This table holds calculated density of states near the Fermi level and volume per atom for 17 crystals that contain arsenic. The calculations were done in VASP at the TPSS level. The mean atomic mass is given by the formula of each crystal and was not computed.

| crystal | structure | mean atomic mass (u) | DOS within 0.2 eV of the Fermi level (states/eV per atom) | volume per atom (Å³) |
|---|---|---|---|---|
| BaAs2 | P6/mmm | 96 | 0.480 | 28.56 |
| Bi2AsSeCl | I-4m2 | 121 | 0.094 | 27.78 |
| Mg2AsTe2 | P6_3/mmc | 76 | 0.728 | 25.74 |
| AlIn2Sb2As | F222 | 96 | 0.416 | 24.63 |
| RuSnAs2 | R3m | 92 | 0.621 | 24.40 |
| TlAs2 | P6/mmm | 118 | 0.447 | 22.96 |
| InAs | C2/m | 95 | 0.538 | 22.57 |
| Al2InBAs4 | P3m1 | 60 | 0.051 | 22.31 |
| MgHg2AsP | P3m1 | 106 | 0.244 | 22.08 |
| InBAsP | Pmm2 | 58 | 0.281 | 19.15 |
| GaInAsN | P3m1 | 68 | 0.369 | 18.95 |
| In4AsN3 | Pmm2 | 72 | 0.110 | 18.58 |
| NbAs | NiAs type | 84 | 0.375 | 17.61 |
| CaFe2As2 | I4/mmm | 60 | 0.487 | 16.22 |
| Al2InAsN2 | P3m1 | 45 | 0.131 | 16.07 |
| Li5TiAs2N | P4/mmm | 27 | 0.143 | 13.86 |
| Ga3As2N5 | I-4m2 | 43 | 0.322 | 13.21 |

The largest volume per atom in the table belongs to BaAs2, at 28.56 Å³. The smallest belongs to Ga3As2N5, at 13.21 Å³. On the whole, a higher mean atomic mass goes together with a larger volume per atom in this table. The tendency does not hold for MgHg2AsP and Mg2AsTe2. With 106 u against 76 u, MgHg2AsP has the higher mean atomic mass, but with 22.08 Å³ against 25.74 Å³, its volume per atom is smaller. Averaged over the 5 crystals that contain nitrogen, the volume per atom is 16.13 Å³. The remaining crystals give a mean of 22.83 Å³.